# Band gaps, crystals that contain barium

The table lists band gaps for 6 crystals that contain barium, calculated with r2SCAN in VASP. Mean atomic mass is taken from the formula alone.

| crystal | structure | mean atomic mass (u) | band gap (eV) |
|---|---|---|---|
| BaTaO3 | P6_3/mmc | 73 | 0.00 |
| Ba3ZrTi2O9 | Cmm2 | 50 | 2.60 |
| BaPd2As2 | I4/mmm | 100 | 0.00 |
| Ba3TiTa2O9 | P-3m1 | 64 | 0.00 |
| Ba2ScNbO6 | Amm2 | 51 | 1.91 |
| BaMg3O4 | Pm-3m | 34 | 0.81 |

Crystals with a higher mean atomic mass mostly have a smaller band gap, with some exceptions. One exception: the mean atomic mass of Ba3ZrTi2O9 is higher than that of BaMg3O4, 50 u against 34 u, yet its band gap, 2.60 eV, is larger than 0.81 eV.